For this sheet I ran PET-OMat-S calculations in UPET 0.3.1 on 12 crystals that contain caesium. The table gives the resulting elastic constant C44 and Poisson's ratio. I did not calculate the mean atomic mass. It is fixed by the chemical formula alone.

| crystal | mean atomic mass (u) | C44 (GPa) | Poisson's ratio |
|---|---|---|---|
| CsYHf2O6 (P4/mmm) | 67.5 | 59.51 | 0.2783 |
| CsBiO3 (cubic perovskite) | 78.0 | 52.24 | 0.2127 |
| CsLaSn2S6 (P4/mmm) | 70.2 | 19.06 | 0.3125 |
| Cs2NaBiF6 (Fm-3m) | 61.2 | 16.23 | 0.2804 |
| CsAlC2O6 (R-3) | 28.0 | 14.70 | 0.2819 |
| Cs3K3ZnSe4 (P6_3mc) | 81.6 | 6.75 | 0.3114 |
| CsZr2P2 (I4/mmm) | 75.5 | 6.58 | 0.3414 |
| Cs2HgPbBr6 (P4/mmm) | 115.3 | 5.60 | 0.3168 |
| Cs2CdPbBr6 (P4/mmm) | 106.5 | 5.37 | 0.3127 |
| CsPbCl3 (cubic perovskite) | 89.3 | 5.27 | 0.3127 |
| CsSnBr3 (cubic perovskite) | 98.3 | 4.66 | 0.3093 |
| CsLiBr2 (P4/nmm) | 74.9 | 4.04 | 0.3328 |

In most cases, the crystal with the higher Poisson's ratio has the lower elastic constant C44. Not every pair follows this. For CsZr2P2 the Poisson's ratio is 0.3414 and for CsSnBr3 it is 0.3093, so CsZr2P2 has the higher Poisson's ratio, yet the elastic constant C44 of CsZr2P2, 6.58 GPa, is higher than that of CsSnBr3, 4.66 GPa. Split into two groups, the table gives a mean elastic constant C44 of 42.15 GPa for the 3 crystals that contain oxygen and 8.17 GPa for all others.

Whether all of these crystals can be made is not something these calculations show, and some exist only on paper.